Crystals of space group C222: calculated lattice parameters a

The values in this table were calculated, not taken from elsewhere: lattice parameters a for 9 crystals of space group C222, from HSE06 runs in the unnamed plane-wave code. The mean atomic mass was not a result of the calculations but followed from the formula.

| crystal | mean atomic mass (u) | a (Å) |
|---|---|---|
| Al5InAs6 | 58 | 5.75 |
| Mg4Cd5HgTe10 | 107 | 6.53 |
| Mg2CdHg2Te5 | 120 | 6.54 |
| Ti2TaGe6 | 79 | 4.92 |
| Al5InP6 | 36 | 5.54 |
| V2Zn5Pt | 78 | 5.76 |
| TiSn3O8 | 44 | 5.53 |
| V2Zn5Al | 57 | 5.40 |
| Al5InSb6 | 82 | 6.23 |

Crystals with a larger lattice parameter a mostly had a higher mean atomic mass as well. This did not hold for Al5InP6 compared with Ti2TaGe6. With a larger lattice parameter a of 5.54 Å against 4.92 Å, Al5InP6 still had a lower mean atomic mass, 36 u against 79 u. Down one group, the lattice parameter a increased at each step, as the series Al5InP6 5.54 Å, Al5InAs6 5.75 Å, Al5InSb6 6.23 Å showed.